## Band gap and Debye temperature for crystals of four elements

Quantum ESPRESSO calculations with vdW-DF3-opt2 gave the band gap and Debye temperature of the 6 crystals of four elements tabulated below.

```
crystal     structure  band gap (eV)  elastic Debye temperature (K)
Ca2AuBrO2        R-3m           2.87                            250
Al2GaAg3S6       P31m           1.26                            313
BaCaLi2As2      P-3m1           0.57                            328
Ti2NiPtGe2      P-4m2           0.33                            381
BaCaLi2Sb2      P-3m1           0.30                            280
BaCaLi2Bi2      P-3m1           0.18                            226
```

Knowing the band gap says little here about the Debye temperature. The Debye temperature drops steadily as one element is replaced by the next heavier member of its group (BaCaLi2As2 328 K, BaCaLi2Sb2 280 K, BaCaLi2Bi2 226 K). The highest Debye temperature belongs to Ti2NiPtGe2 (381 K), the lowest Debye temperature to BaCaLi2Bi2 (226 K).